**Outward shift of the neighbours and maximum shift of a host atom of point defects in crystals that contain sulfur**

For 15 point defects in crystals that contain sulfur, the outward shift of the neighbours and maximum shift of a host atom were calculated with MACE-MPA-0+D3(BJ). The calculations were run in MACE 0.3.16, and the results are collected in the table.

| crystal | crystal structure | defect | mean outward shift of neighbours (Å) | max. shift of a host atom (Å) |
|---|---|---|---|---|
| WMo3Se4S4 | P3m1 | Mo vacancy (site 1 of 3), cell of 35 atoms | -0.1 | 0.137 |
| In4Se3S | P3m1 | Se vacancy (site 3 of 3), cell of 31 atoms | -0.3 | 0.322 |
| Ga3InSeS3 | P3m1 | Se vacancy, cell of 31 atoms | 0.4 | 0.408 |
| ZrHfTi2S8 | P3m1 | Zr-on-Ti antisite (site 2 of 2), cell of 36 atoms | 0.1 | 0.111 |
| Ti2Sn3Se2S8 | P3m1 | Sn-on-Ti antisite (site 2 of 2), cell of 45 atoms | 0.1 | 0.114 |
| SiS2 | Ibam | Si vacancy, cell of 35 atoms | -0.5 | 0.888 |
| ZrSnSe2S2 | P3m1 | Sn vacancy, cell of 23 atoms | 0.1 | 1.847 |
| W3MoSe3S5 | P3m1 | S vacancy (site 3 of 5), cell of 35 atoms | 0.0 | 0.158 |
| Ti2Sn2SeS7 | P3m1 | Ti-on-Sn antisite (site 1 of 2), cell of 36 atoms | -0.1 | 0.101 |
| ZrHf2S6 | C2/m | Hf vacancy, cell of 26 atoms | 0.0 | 0.902 |
| Mo4Se7S | P3m1 | Mo vacancy (site 4 of 4), cell of 35 atoms | -0.1 | 0.160 |
| WMoSe3S | P3m1 | Se vacancy (site 2 of 3), cell of 23 atoms | -0.1 | 0.095 |
| GeSn2Se4S2 | – | Ge-on-Sn antisite (next to 3 S and 3 Se), sheet, cell of 27 atoms | -0.1 | 0.140 |
| Sn2Se3S | P3m1 | Se-on-Sn antisite (next to 6 Se), cell of 24 atoms | 0.0 | 0.065 |
| BiSbTe2S | Cm | Sb vacancy (6-fold site), cell of 29 atoms | -0.1 | 0.200 |

Among the listed crystals, the maximum shift of a host atom is largest for the Sn vacancy in ZrSnSe2S2, at 1.847 Å, and smallest for the Se-on-Sn antisite in Sn2Se3S, at 0.065 Å. No clear relation between maximum shift of a host atom and outward shift of the neighbours is seen in this table. A mean maximum shift of a host atom of 0.953 Å is found for the 3 crystals that contain zirconium, compared with 0.232 Å for the rest. For the Si vacancy in SiS2 and the Hf vacancy in ZrHf2S6, almost equal values of maximum shift of a host atom are found, 0.888 Å and 0.902 Å, while the outward shift of the neighbours differs clearly: -0.5 Å against 0.0 Å.